Each row gives formation energy, minimum direct gap and minimum optical phonon frequency for one of 13 crystals that contain oxygen. The numbers were calculated with LDA, using Quantum ESPRESSO.

| crystal | structure | formation energy (eV/atom) | minimum direct gap (eV) | min. optical phonon at Γ (cm⁻¹) |
|---|---|---|---|---|
| ZrSiO4 | I4_1/amd | −3.564 | 5.1 | 123.5 |
| YClO | P4/nmm | −3.467 | 4.7 | 109.1 |
| SiSe2O6 | P2_1/c | −1.722 | 4.3 | 85.2 |
| SrZrO3 | Amm2 | −3.634 | 3.7 | −34.8 |
| ZrCdO3 | R-3 | −2.755 | 3.5 | 115.8 |
| BaZrO3 | cubic perovskite | −3.679 | 3.3 | 101.0 |
| BaZr2PbO6 | Cmmm | −3.224 | 3.3 | −106.2 |
| BaNaZrTaO6 | F-43m | −3.324 | 2.7 | −78.2 |
| HfSnO4 | Cmmm | −2.952 | 2.4 | 116.1 |
| HfPbO3 | cubic perovskite | −2.853 | 2.4 | −122.7 |
| SnSiO3 | Amm2 | −1.510 | 2.4 | −357.9 |
| CaZrSeO2 | P4/mmm | −2.721 | 2.3 | −240.4 |
| ZrGe2SnO6 | P4/mmm | −1.815 | 1.7 | −271.6 |

In this table, minimum optical phonon frequency and minimum direct gap tend to rise together. The tendency does not hold for HfSnO4 compared with SrZrO3. HfSnO4 has the higher minimum optical phonon frequency, 116.1 cm⁻¹ against −34.8 cm⁻¹. Its minimum direct gap of 2.4 eV is still smaller than the 3.7 eV of SrZrO3. A negative frequency in the table below is an imaginary one. Its presence tells us the structure cannot stay in this form.